We calculated the substitution energy, distance to the site's neighbours and change in volume per atom for 13 point defects in crystals that contain molybdenum, using PBE+D3(BJ) in VASP 6.6.1, and collected the results in the table that follows.

```json
[
  {"crystal": "MoSeS", "crystal structure": "P-3m1", "defect": "Sb-doped, −3% biaxial strain in the (0001) plane, cell of 24 atoms", "substitution energy (eV)": 5.77, "mean distance to neighbours (Å)": 2.6442, "change in volume (%)": 1.670},
  {"crystal": "TaMoSe4", "crystal structure": "P-6m2", "defect": "Bi-doped, cell of 24 atoms", "substitution energy (eV)": 1.91, "mean distance to neighbours (Å)": 2.8772, "change in volume (%)": 0.962},
  {"crystal": "WMoTeS3", "crystal structure": "P3m1", "defect": "N-doped, cell of 24 atoms", "substitution energy (eV)": 1.72, "mean distance to neighbours (Å)": 2.0328, "change in volume (%)": -1.511},
  {"crystal": "Mo2Se3S", "crystal structure": "P3m1", "defect": "P-doped, cell of 36 atoms", "substitution energy (eV)": 1.65, "mean distance to neighbours (Å)": 2.4151, "change in volume (%)": -0.524},
  {"crystal": "VMoSe2S2", "crystal structure": "P3m1", "defect": "As-doped, cell of 24 atoms", "substitution energy (eV)": 1.41, "mean distance to neighbours (Å)": 2.5563, "change in volume (%)": -1.003},
  {"crystal": "Nb2Mo2Se7S", "crystal structure": "P3m1", "defect": "P-doped, cell of 36 atoms", "substitution energy (eV)": 1.25, "mean distance to neighbours (Å)": 2.4138, "change in volume (%)": -0.992},
  {"crystal": "WMoSe3S", "crystal structure": "P3m1", "defect": "P-doped, −2% biaxial strain in the (0001) plane, cell of 24 atoms", "substitution energy (eV)": 1.14, "mean distance to neighbours (Å)": 2.4167, "change in volume (%)": -1.752},
  {"crystal": "NbW2MoSe8", "crystal structure": "Pmm2", "defect": "Te-doped, cell of 24 atoms", "substitution energy (eV)": 0.68, "mean distance to neighbours (Å)": 2.7060, "change in volume (%)": 1.447},
  {"crystal": "MoTeSe", "crystal structure": "P-6m2", "defect": "W-doped, cell of 24 atoms", "substitution energy (eV)": 0.60, "mean distance to neighbours (Å)": 2.7056, "change in volume (%)": 0.068},
  {"crystal": "WMoS4", "crystal structure": "P-6m2", "defect": "Sc-doped, cell of 24 atoms", "substitution energy (eV)": 0.39, "mean distance to neighbours (Å)": 2.4804, "change in volume (%)": 2.139},
  {"crystal": "Mo2TeSe3", "crystal structure": "P3m1", "defect": "V-doped, cell of 24 atoms", "substitution energy (eV)": 0.12, "mean distance to neighbours (Å)": 2.5667, "change in volume (%)": -0.643},
  {"crystal": "ReMoTeS3", "crystal structure": "P3m1", "defect": "Bi-doped, cell of 24 atoms", "substitution energy (eV)": 0.12, "mean distance to neighbours (Å)": 2.9323, "change in volume (%)": 0.690},
  {"crystal": "WMoSeS3", "crystal structure": "P3m1", "defect": "Ta-doped, cell of 36 atoms", "substitution energy (eV)": -0.54, "mean distance to neighbours (Å)": 2.4944, "change in volume (%)": 0.508}
]
```

Of all the crystals here, the substitution energy is highest for Sb-doped MoSeS (5.77 eV) and lowest for Ta-doped WMoSeS3 (-0.54 eV). If you try to line up the substitution energies against the distances to the site's neighbours, no clear pattern comes out for these crystals.

These are neutral defects, and each energy is for atoms exchanged with the pure elements.